The table lists mean nearest-neighbour distance and formation energy for 11 crystals of space group R3, calculated at the PBEsol level with VASP. The mean atomic mass needs no calculation of the crystal and is derived from the formula alone.

```
crystal     mean atomic mass (u)  mean nearest-neighbour distance (Å)  formation energy (eV/atom)
SrCaTi2O6                  31.94                                1.981                     -3.2001
MnNiO3                     32.33                                1.889                     -1.3939
Al2RuBiO6                  46.00                                1.937                     -1.9461
Li2IrOsO6                  49.23                                1.912                     -1.3384
AlGa4InP6                  50.54                                2.369                     -0.3815
Ga3AsN2                    52.02                                2.044                     -0.2244
MnNiBi2O6                  62.76                                2.014                     -1.3377
FeNiBi2O6                  62.85                                2.005                     -1.1812
AlBi3O6                    74.99                                2.060                     -1.6359
Sn3TeSe3S2                 87.20                                2.663                     -0.3247
Zr3GaMo3Sn                 93.74                                2.647                     -0.1724
```

A higher formation energy generally goes with a higher mean atomic mass across these crystals. The tendency does not hold for AlGa4InP6 and AlBi3O6. With a higher formation energy (-0.3815 eV/atom against -1.6359 eV/atom), AlGa4InP6 still has a lower mean atomic mass (50.54 u against 74.99 u). The mean formation energy is -1.7190 eV/atom for the 7 crystals that contain oxygen and -0.2757 eV/atom for all others.